Below are 8 crystals that contain oxygen. For each, the table gives refractive index at 589 nm and median optical transition energy as calculated with r2SCAN (shifted to the HSEsol gap) in VASP.

```
crystal         structure  refractive index at 589 nm  median optical transition energy (eV)
Mn3TeO6               R-3                        2.01                                 10.206
In2O3                R-3c                        2.05                                  9.301
GeSiO3   cubic perovskite                        2.51                                  7.119
GeSnO3   cubic perovskite                        2.58                                  5.671
Mn3WO6                R-3                        2.61                                  7.101
HfGeO3   cubic perovskite                        2.77                                  5.678
ZrGeO3   cubic perovskite                        2.83                                  5.559
TiGeO3   cubic perovskite                        2.97                                  5.701
```

Median optical transition energy ranges from 5.559 eV for ZrGeO3 to 10.206 eV for Mn3TeO6. Median optical transition energy and refractive index at 589 nm tend to move in opposite directions. Where the median optical transition energy is higher, the refractive index at 589 nm is mostly lower. An example that breaks the trend is TiGeO3, whose median optical transition energy of 5.701 eV is higher than the 5.671 eV of GeSnO3, but whose refractive index at 589 nm of 2.97 is higher than the 2.58 of GeSnO3. The 5 crystals that contain germanium have a mean median optical transition energy of 5.946 eV. The others have a mean median optical transition energy of 8.869 eV. Down one group: TiGeO3 5.701 eV, ZrGeO3 5.559 eV, HfGeO3 5.678 eV. The median optical transition energy does not change in one direction.